Calculations with PBE+D3(BJ), carried out in VASP, provide the formation energy and lattice parameter a of the 8 crystals of space group P-3m1 that contain arsenic listed in the table below.

| crystal | formation energy (eV/atom) | a (Å) |
|---|---|---|
| TaAsBr | -0.44 | 3.320 |
| B2SbAs3 | 0.23 | 3.354 |
| ScB2As3 | 0.10 | 3.357 |
| AlB2As3 | 0.22 | 3.363 |
| InB2As3 | 0.26 | 3.375 |
| AlBAs2 | 0.20 | 3.408 |
| PtAs2 | -0.20 | 3.573 |
| AsSe | -0.10 | 3.782 |

The largest lattice parameter a in the table belongs to AsSe, at 3.782 Å, while the smallest is that of TaAsBr, at 3.320 Å. For the crystals considered here, the formation energy and the lattice parameter a vary largely independently of each other. A mean lattice parameter a of 3.371 Å is found for the 5 crystals that contain boron, compared with 3.558 Å for the rest of the table.